## Calculated band gap and volume per atom for crystals of space group P3m1 that contain sulfur

The table holds calculated band gap and volume per atom. It covers 16 crystals of space group P3m1 that contain sulfur. The calculations used PBE in GPAW 26.7.0. Whether each crystal can be made remains open. Some appear only on paper.

```
crystal	band gap (eV)	volume per atom (Å³)
HgSbS2	0.00	29.9
SnPb2TeS2	0.25	28.8
Hg6TeS5	0.00	28.6
Cd6TeS5	0.00	27.4
MnHgSeS	0.00	26.4
Cd8SeS7	0.68	26.3
Cd2HgS3	0.41	26.3
Mg3Se2S	2.61	25.6
Zn2Cd3HgS6	0.76	24.1
Be2Cd2TeS3	0.00	22.0
Zn6TeS5	0.19	21.6
CdNiS2	0.00	20.8
Zn6SeS5	1.48	20.7
MgZn5S6	2.11	20.6
Cu6TeS5	0.00	19.0
Co2Pd2Te2SeS	0.00	17.8
```

The volume per atom is largest for HgSbS2, 29.9 Å³, and smallest for Co2Pd2Te2SeS, 17.8 Å³. There is no clear link between the volume per atom and the band gap in these data. For the 5 crystals that contain mercury, the volume per atom averages 27.1 Å³. The remaining crystals average 22.8 Å³. Compare CdNiS2 and Zn6SeS5. Volume per atom: 20.8 Å³ and 20.7 Å³. Band gap: 0.00 eV and 1.48 eV. Similar volume per atom, different band gap.